The following table gives the calculated minimum direct gap and shear modulus for each of 11 crystals that contain lithium. All values were obtained with PBE in VASP 6.6.1.

\begin{tabular}{lrrr}
\hline
crystal & structure & minimum direct gap (eV) & shear modulus (GPa) \\
\hline
Li3SbTe4 & P-43m & 0.852 & 3.4 \\
Li2TaCo3O8 & R-3m & 0.917 & 63.8 \\
LiPSe2 & Cc & 0.962 & 13.5 \\
LiTa2AgO6 & Cmmm & 1.650 & 93.6 \\
Li2AgF3 & P6\_3/mcm & 1.980 & 12.0 \\
Li2SnN2 & P-3m1 & 2.025 & 85.4 \\
SrLi4Se2Br2 & P4/mmm & 2.698 & 10.7 \\
Li2Te & antifluorite & 3.155 & 18.6 \\
Li2NbPO6 & R3 & 3.273 & 42.9 \\
LiC & Immm & 3.558 & 28.5 \\
Na3Li2Cl5 & C2/m & 5.299 & 15.1 \\
\hline
\end{tabular}

In this table, the shear modulus and the minimum direct gap show no clear relation to each other. Of the crystals in the table, LiTa2AgO6 has the highest shear modulus, at 93.6 GPa, and Li3SbTe4 the lowest, at 3.4 GPa.